Crystals of two elements: net spin moment per atom and volume per atom

For 10 crystals of two elements, net spin moment per atom and volume per atom were computed with PBEsol, using Quantum ESPRESSO, and are collected below.

| crystal | structure | net moment per atom (μB) | volume per atom (Å³) |
|---|---|---|---|
| Fe2Ni | Cmme | 1.77 | 10.84 |
| VMn | WC type | 0.72 | 11.92 |
| YFe5 | P6/mmm | 1.53 | 13.49 |
| LaCo5 | P6/mmm | 1.15 | 13.85 |
| CoNi3 | R-3m | 0.87 | 10.38 |
| CoCu4 | R-3m | 0.32 | 11.09 |
| FeO | R-3m | 0.00 | 9.24 |
| Co3Ru | R-3m | 1.11 | 11.27 |
| Rh3Ru5 | Im-3m | 0.29 | 13.82 |
| TaMn2 | P6_3/mmc | 0.09 | 12.66 |

LaCo5 has the largest volume per atom of the set, 13.85 Å³, while the smallest volume per atom is that of FeO, 9.24 Å³. Across these crystals, volume per atom and net spin moment per atom do not follow each other in any evident way. With almost equal volume per atom, 11.09 Å³ for CoCu4 and 11.27 Å³ for Co3Ru, the two still end up far apart in net spin moment per atom, at 0.32 μB and 1.11 μB.